### Table of calculated formation energy, maximum zone-centre phonon frequency without LO shift and minimum direct gap for crystals of three elements

The table below lists the formation energy, maximum zone-centre phonon frequency without LO shift and minimum direct gap of 6 crystals of three elements, calculated with AM05 in Quantum ESPRESSO.

```
crystal,structure,formation energy (eV/atom),"max. phonon at Γ, no LO shift (cm⁻¹)",minimum direct gap (eV)
CsNbO3,P4mm,-2.42,852.4,2.607
KNbO3,P4mm,-2.49,611.1,2.447
NbAlO4,P-4m2,-2.59,727.1,2.234
BaGeO3,Amm2,-2.08,719.5,1.440
CaLiP,P-62m,-1.01,396.8,1.287
VFeBi,half-Heusler,0.19,255.7,1.015
```

Of the crystals in the table, CsNbO3 has the largest minimum direct gap at 2.607 eV, and VFeBi the smallest at 1.015 eV. There is a general tendency for the maximum zone-centre phonon frequency without LO shift to be higher in crystals with a larger minimum direct gap.

Not every pair follows the trend, however. KNbO3 has a larger minimum direct gap than NbAlO4, with 2.447 eV compared with 2.234 eV, but its maximum zone-centre phonon frequency without LO shift of 611.1 cm⁻¹ is lower than the 727.1 cm⁻¹ of NbAlO4. Among the crystals in the table, 3 contain niobium. Their mean minimum direct gap is 2.429 eV, while that of the rest is 1.247 eV.